# A table of minimum direct gaps for crystals of four elements

For 18 crystals of four elements we calculated the minimum direct gaps with r2SCAN, using Quantum ESPRESSO 7.5, and the results are collected in the table below. Each structure was first relaxed with PBEsol, and these calculations started from the result. Unlike the other columns, the mean atomic mass comes straight from the chemical formula and was not calculated.

| crystal | structure | minimum direct gap (eV) | mean atomic mass (u) |
|---|---|---|---|
| MgZn2CdO4 | P3m1 | 0.8 | 41.43 |
| LiAgH2O2 | Pm | 2.0 | 24.80 |
| Sr2ScNbO6 | Amm2 | 2.1 | 40.91 |
| CsLiTa2O6 | Fm-3m | 2.2 | 59.77 |
| BaCaTi2O6 | Fm-3m | 2.4 | 36.91 |
| Rb3TaNb2O9 | Cm | 2.9 | 51.14 |
| Na2TaNbO6 | R3 | 3.0 | 41.58 |
| Mg2CrMoO8 | Amm2 | 3.0 | 27.05 |
| KLiTa2O6 | R3 | 3.0 | 50.39 |
| KLiNb2O6 | R3 | 3.2 | 32.78 |
| Rb4TiPtF12 | P-3m1 | 3.3 | 45.16 |
| TaNbAl2O8 | Pnc2 | 3.4 | 37.98 |
| NaLiNb2O6 | R3 | 3.7 | 31.17 |
| BaCaHf2O6 | Fm-3m | 4.0 | 63.04 |
| BaCaHf2O6 | Pm | 4.1 | 63.04 |
| Zr2HfTiO8 | Pm | 4.1 | 44.73 |
| LaScAl2O6 | R32 | 4.5 | 33.38 |
| K2CaC2O6 | R-3m | 5.1 | 21.66 |

Across this set, knowing the mean atomic mass of a crystal says little about its minimum direct gap. The largest minimum direct gap in the table belongs to K2CaC2O6, at 5.1 eV, while MgZn2CdO4 has the smallest, at 0.8 eV.